The table lists effective hole mass, effective electron mass and layer spacing for 6 sheets that contain tellurium, calculated with rVV10 in the unnamed code.

\begin{tabular}{lrrrr}
\hline
crystal & form & hole mass (mₑ) & electron mass (mₑ) & layer spacing (Å) \\
\hline
Bi2Te3 & 2 layers & 0.28 & 0.1 & 10.6773 \\
Bi3SbTe6 & 3 layers & 1.35 & 0.1 & 10.3865 \\
Bi3SbTe5Se & 2 layers & 0.22 & 0.1 & 10.3054 \\
GeBiTe3 & 2 layers & 0.46 & 0.1 & 7.2267 \\
MoTe2 & 3 layers & 1.61 & 0.6 & 7.1205 \\
MoTeS & 3 layers & 2.06 & 0.8 & 6.8687 \\
\hline
\end{tabular}

On the whole, effective electron mass and layer spacing move in opposite directions here: where the effective electron mass is larger, the layer spacing is mostly smaller. Of all the entries, Bi2Te3 reaches the largest layer spacing and MoTeS the smallest, with 10.6773 Å and 6.8687 Å respectively.